The outward shift of the neighbours, defect formation energy and maximum shift of a host atom shown here for 12 tantalum vacancies are calculated values. SevenNet was used, with SevenNet-0 as the method.

| crystal | crystal structure | defect | mean outward shift of neighbours (Å) | defect formation energy (eV) | max. shift of a host atom (Å) |
|---|---|---|---|---|---|
| Ta2Si | I4/mcm | Ta vacancy, cell of 23 atoms | 0.01 | 1.563 | 0.082 |
| TaB | Cmcm | Ta vacancy, cell of 27 atoms | 0.01 | 3.532 | 0.068 |
| Ta | bcc | Ta vacancy, cell of 31 atoms | -0.07 | 2.647 | 0.091 |
| TaCo2Ir | P4/mmm | Ta vacancy, cell of 31 atoms | -0.08 | 3.054 | 0.099 |
| HfTaNbC3 | Imm2 | Ta vacancy, cell of 29 atoms | 0.09 | 4.372 | 0.121 |
| TaSiC2 | R3m | Ta vacancy, cell of 27 atoms | 0.11 | 4.777 | 0.142 |
| KLiTa2O6 | C2 | Ta vacancy (site 2 of 2), cell of 29 atoms | 0.05 | 14.648 | 0.586 |
| YTaO4 | P2/c | Ta vacancy, cell of 23 atoms | 0.25 | 17.142 | 0.575 |
| TiTaSi2 | R-3m | Ta vacancy, cell of 27 atoms | -0.49 | 0.103 | 0.542 |
| Ta2WMoC4 | Amm2 | Ta vacancy (site 1 of 2), cell of 23 atoms | 0.08 | 3.918 | 0.171 |
| TaB2 | P6/mmm | Ta vacancy, cell of 23 atoms | -0.05 | -0.594 | 0.052 |
| Ta3V | P2/m | Ta vacancy (14-fold site), −0.8% biaxial strain in the (001) plane, cell of 31 atoms | -0.05 | 2.098 | 0.269 |

The highest defect formation energy in the table is found for the Ta vacancy in YTaO4 (17.142 eV), the lowest for the Ta vacancy in TaB2 (-0.594 eV). When the crystals are compared by outward shift of the neighbours, those with the larger values are mostly found to have a higher defect formation energy too. An exception is found for the Ta vacancy in Ta2Si and the Ta vacancy in TaCo2Ir: the outward shift of the neighbours of the Ta vacancy in Ta2Si is larger (0.01 Å against -0.08 Å), yet its defect formation energy is lower (1.563 eV against 3.054 eV).